### Results for crystals of space group R-3m: maximum lasting d-shell moment and maximum instantaneous d-shell moment

We start with 11 crystals of space group R-3m. Their maximum lasting d-shell moment and maximum instantaneous d-shell moment were calculated with PBEsol+DMFT in w2dynamics 1.1.5 on the bands of Quantum ESPRESSO 7.5, and the table shows the results. Keep in mind that a different method, PBEsol, was used to relax the crystal structures before these calculations were done. The calculations assume a paramagnet at 600 K. Do not mistake the mean atomic mass for a computed property, because it comes straight from the formula of each crystal.

\begin{tabular}{lrrr}
\hline
crystal & max. lasting moment of a d shell (μB) & max. instantaneous moment of a d shell (μB) & mean atomic mass (u) \\
\hline
NiO & 1.878 & 1.91 & 37.35 \\
Mn5Al2 & 2.022 & 2.65 & 46.95 \\
Al2Fe4Co & 1.848 & 2.35 & 48.04 \\
InFe6Si & 2.290 & 2.58 & 59.75 \\
Fe6SiSn & 2.324 & 2.59 & 60.23 \\
CoCu3Pt4O8 & 0.665 & 1.17 & 72.37 \\
VPbO2 & 1.944 & 2.16 & 72.53 \\
In2Fe4Co & 2.161 & 2.52 & 73.14 \\
Nb3Co4Ag & 0.613 & 1.75 & 77.79 \\
Al2Ru5 & 0.915 & 1.77 & 79.90 \\
CoPd & 1.855 & 1.95 & 82.68 \\
\hline
\end{tabular}

The maximum instantaneous d-shell moment is largest for Mn5Al2 (2.65 μB) and smallest for CoCu3Pt4O8 (1.17 μB). The maximum lasting d-shell moment follows the maximum instantaneous d-shell moment fairly well here. In most pairs of crystals, the one with the larger maximum instantaneous d-shell moment also has the larger maximum lasting d-shell moment. One exception is worth pointing out: Mn5Al2 has a larger maximum instantaneous d-shell moment than InFe6Si (2.65 μB against 2.58 μB), but its maximum lasting d-shell moment is smaller, 2.022 μB compared with 2.290 μB. Averaged over the 4 crystals that contain iron, the maximum instantaneous d-shell moment is 2.51 μB. For the remaining crystals the average is 1.91 μB.